# Crystals of space group P-6m2: calculated minimum optical phonon frequency, elastic constant C13 and elastic constant C12

All entries in the table below, the minimum optical phonon frequency, elastic constant C13 and elastic constant C12 of 15 crystals of space group P-6m2, are results of calculations with MACE-MPA-0 performed in MACE.

| crystal | min. optical phonon at Γ (cm⁻¹) | C13 (GPa) | C12 (GPa) |
|---|---|---|---|
| HfCo6Si3Ge3 | −93.02 | 118 | 122 |
| NdAuIrSi3 | −81.85 | 100 | 286 |
| NdGaGe | −63.56 | 40 | 49 |
| Ca3TaAs2C | 35.06 | 42 | 70 |
| BaNa2SnO4 | 38.02 | 19 | 145 |
| Ag2AuSn | 40.85 | 55 | 59 |
| Sc3Mn3Sn2 | 46.06 | 23 | 44 |
| ZrTaAlC | 57.25 | 90 | 97 |
| Li2SnPbO4 | 57.53 | 30 | 91 |
| ScTi4AlN2 | 59.84 | 65 | 73 |
| AuPd2Sn | 63.35 | 105 | 74 |
| BaCaZn2Ge2 | 63.48 | 28 | 31 |
| Mn6AuIr | 68.18 | −30 | 15 |
| MnFe2Pd | 74.02 | 62 | 120 |
| Ti4SiGe | 114.50 | 73 | 162 |

Of the crystals in the table, Ti4SiGe has the highest minimum optical phonon frequency, at 114.50 cm⁻¹, and HfCo6Si3Ge3 the lowest, at −93.02 cm⁻¹. No clear connection between the elastic constant C13 and the minimum optical phonon frequency emerges from these data. A useful split is between the 3 crystals that contain silicon and the others. The mean minimum optical phonon frequency is −20.12 cm⁻¹ for the former and 45.01 cm⁻¹ for the latter. Where the table lists a negative frequency, the mode is in fact imaginary. Such a mode indicates that the structure is not stable in this form.